# Surface energy and mean nearest-neighbour distance of films with (10-11) faces

The table below lists 9 films with (10-11) faces with their surface energy and mean nearest-neighbour distance, all calculated with r2SCAN+D3(BJ) in the unnamed code.

```
crystal         crystal structure    film  surface energy (J/m²)  mean nearest-neighbour distance (Å)
GaInO3(10-11)                 R-3   8.6 Å                    2.0                               1.9143
MgZn2N2(10-11)              P-3m1   5.1 Å                    1.3                               2.0619
ThAg2(10-11)               P6/mmm  10.3 Å                    1.4                               2.9083
Al2O3(10-11)                 R-3c   6.0 Å                    1.7                               1.8030
Ag(10-11)                P6_3/mmc  11.4 Å                    1.4                               2.8408
GeO2(10-11)                P3_121  13.8 Å                    1.6                               1.7128
Zr3O2(10-11)                 R-3c   6.9 Å                    2.1                               2.1610
LiNbO3(10-11)                 R-3  17.3 Å                    1.1                               1.9021
ZnGeO3(10-11)                 R-3  12.4 Å                    1.8                               1.8405
```

The mean nearest-neighbour distance does not follow the surface energy in any clear way across these crystals. The mean surface energy is 1.7 J/m² among the 6 crystals that contain oxygen and 1.4 J/m² among the others. Of all entries, Zr3O2(10-11) has the highest surface energy (2.1 J/m²), while the surface energy of LiNbO3(10-11) is lowest (1.1 J/m²).